**Maximum atomic spin moment and density of states near the Fermi level of point defects in crystals that contain iron**

We run PBEsol calculations in VASP 6.6.1 on 15 point defects in crystals that contain iron and collect their maximum atomic spin moment and density of states near the Fermi level in the table below.

| crystal | crystal structure | defect | max. spin moment of an atom (μB) | DOS within 0.4 eV of the Fermi level (states/eV per atom) |
|---|---|---|---|---|
| Zr2GaFe3 | P6_3/mmc | Zn-doped, cell of 36 atoms | 1.476 | 0.7 |
| LuFe2 | cubic Laves | H interstitial, cell of 25 atoms | 1.720 | 0.9 |
| Fe5CoNi2Pt2 | Pmm2 | 20% Cu | 2.829 | 0.9 |
| FeNi3 | Cu3Au type | 25% Mo | 2.974 | 1.0 |
| Fe | bcc | Ru-doped, cell of 32 atoms | 2.222 | 0.9 |
| Fe3Ge | P6_3/mmc | Mn-doped, cell of 24 atoms | 2.112 | 0.9 |
| FePd3 | Cu3Au type | Ag-doped, cell of 32 atoms | 3.218 | 1.1 |
| KLaTaFeO6 | P4mm | 8.33% N | 2.653 | 0.3 |
| Ga4FeCo3 | P4/mmm | Hg-doped, cell of 32 atoms | 1.856 | 0.7 |
| Fe3N | P6_322 | O-doped, cell of 24 atoms | 2.209 | 0.9 |
| CaTaFe4 | F-43m | Ca vacancy, cell of 23 atoms | 1.935 | 0.9 |
| Hf6Ga2Fe | P-62m | Fe-on-Hf antisite (13-fold site), cell of 27 atoms | 2.281 | 1.0 |
| Cr2FeO4 | spinel | Cr vacancy, cell of 27 atoms | 3.547 | 0.3 |
| FeNiB2 | I-4m2 | O interstitial, cell of 33 atoms | 1.204 | 0.5 |
| LaFeO3 | Pnma | S-doped, cell of 40 atoms | 3.169 | 0.5 |

- If we plot maximum atomic spin moment against density of states near the Fermi level for these crystals, we get no clear pattern.
- Group the 3 crystals that contain oxygen together, and their mean maximum atomic spin moment comes to 3.123 μB. The rest come to 2.170 μB.
- If we scan the maximum atomic spin moment column, the Cr vacancy in Cr2FeO4 comes out on top and the O interstitial in FeNiB2 ends up at the bottom.